## Calculated longitudinal speed of sound and formation energy of crystals of space group Cmmm

For 7 crystals of space group Cmmm, the table lists longitudinal speed of sound and formation energy. These are calculated values, obtained with PBEsol in Quantum ESPRESSO.

```
crystal,longitudinal speed of sound (km/s),formation energy (eV/atom)
TaAl6W,6.214,-0.213
NbAl6W,6.767,-0.266
TiAl6W,7.138,-0.300
Ta3NbC4,7.032,-0.675
Si2SnPbO8,7.328,-1.895
SnSiO4,8.384,-2.147
HfSiGe2O8,7.780,-2.379
```

In most cases a higher longitudinal speed of sound goes with a lower formation energy, although there are exceptions. TiAl6W has a higher longitudinal speed of sound than Ta3NbC4 (7.138 km/s against 7.032 km/s), but its formation energy, −0.300 eV/atom, is higher than that of Ta3NbC4, −0.675 eV/atom.

Of all the crystals here, TaAl6W has the highest formation energy (−0.213 eV/atom) and HfSiGe2O8 the lowest (−2.379 eV/atom). The 3 crystals that contain oxygen have a mean formation energy of −2.140 eV/atom, compared with −0.363 eV/atom for the rest.